## Computed longitudinal speed of sound and transverse speed of sound of crystals of space group Pm

This table gives the longitudinal speed of sound and transverse speed of sound of 8 crystals of space group Pm. The values come from PET-OMat-S calculations run in UPET 0.3.1.

| crystal | longitudinal speed of sound (km/s) | transverse speed of sound (km/s) |
|---|---|---|
| Nb2W3C2N3 | 7.32 | 4.33 |
| Si7Ge | 7.75 | 4.71 |
| CoPdSiGe | 5.48 | 2.80 |
| Ta2VMoP4 | 5.81 | 3.33 |
| Fe2NiPtB4 | 6.24 | 3.20 |
| Pd3Pt2RuSi3 | 4.73 | 2.32 |
| Hf4Ti3IrSi8 | 5.50 | 3.01 |
| SbAs3 | 3.66 | 2.18 |

The longitudinal speed of sound mostly rises with the transverse speed of sound. Crystals with a higher transverse speed of sound usually show a higher longitudinal speed of sound. Against the trend, the longitudinal speed of sound of Ta2VMoP4 is lower than that of Fe2NiPtB4, at 5.81 km/s against 6.24 km/s. This holds although the transverse speed of sound of Ta2VMoP4 is higher, at 3.33 km/s against 3.20 km/s. The transverse speed of sound ranges from 2.18 km/s for SbAs3 to 4.71 km/s for Si7Ge.